The table lists the density and volume per atom of 16 crystals of space group Pm-3n, calculated with BLYP in the unnamed code.

```
crystal  density (g/cm³)  volume per atom (Å³)
Cs                  1.74                 126.7
C                   2.44                   8.2
Sr                  2.55                  57.1
B                   2.81                   6.4
Ti                  4.43                  17.9
Se                  5.59                  23.5
La                  5.78                  39.9
V                   6.00                  14.1
Nb                  8.00                  19.3
Ni                  8.35                  11.7
Fe                  8.49                  10.9
Tl                  9.49                  35.8
Mo                  9.57                  16.6
Pd                 10.52                  16.8
Hf                 12.76                  23.2
Pt                 18.74                  17.3
```

For Cs, a volume per atom of 126.7 Å³ is obtained, the largest in the table. The smallest, 6.4 Å³, is obtained for B. Within this set, the density cannot be inferred from the volume per atom, as no clear relation between them is seen.

The density follows from the mean atomic mass over the volume per atom. If these are given in u and Å³, a factor of 1.6605 converts the quotient to g/cm³. Se and Hf have nearly the same volume per atom (23.5 Å³ and 23.2 Å³) but clearly different values of the density (5.59 g/cm³ and 12.76 g/cm³).